### Point defects in crystals that contain molybdenum: outward shift of the neighbours and maximum shift of a host atom

I ran 8 point defects in crystals that contain molybdenum through GPAW at the PBE+D3(BJ) level. The table gives their outward shift of the neighbours and maximum shift of a host atom.

```
crystal   crystal structure                                            defect  mean outward shift of neighbours (Å)  max. shift of a host atom (Å)
WMoSe3S                P3m1                S-on-Mo antisite, cell of 24 atoms                                 0.088                           0.13
VMoSeS3                P3m1                       V vacancy, cell of 23 atoms                                 0.080                           0.11
VMoSe2S2              P-6m2                       V vacancy, cell of 23 atoms                                 0.087                           0.10
MoSeS                    Cm         S vacancy (site 1 of 3), cell of 26 atoms                                -0.011                           0.07
VMoS4                 P-6m2                S-on-Mo antisite, cell of 24 atoms                                 0.030                           0.05
VWMo2S8                Pmm2  V-on-Mo antisite (site 2 of 2), cell of 24 atoms                                -0.048                           0.05
V2WMoS8                Pmm2  Mo-on-V antisite (site 2 of 2), cell of 24 atoms                                 0.042                           0.04
WMoS4                 P-6m2                      Mo vacancy, cell of 23 atoms                                -0.016                           0.03
```

Of all these crystals, the S-on-Mo antisite in WMoSe3S has the largest maximum shift of a host atom and the Mo vacancy in WMoS4 the smallest. The values are 0.13 Å and 0.03 Å. Maximum shift of a host atom and outward shift of the neighbours tend to go together. Where the maximum shift of a host atom is larger, the outward shift of the neighbours is usually larger too. The trend breaks for the S vacancy in MoSeS and the Mo-on-V antisite in V2WMoS8. Their maximum shifts of a host atom are 0.07 Å and 0.04 Å, their outward shifts of the neighbours -0.011 Å and 0.042 Å. So the S vacancy in MoSeS has the larger maximum shift of a host atom but a smaller outward shift of the neighbours. Of these crystals, 4 contain selenium. Their mean maximum shift of a host atom is 0.10 Å, against 0.04 Å for the rest.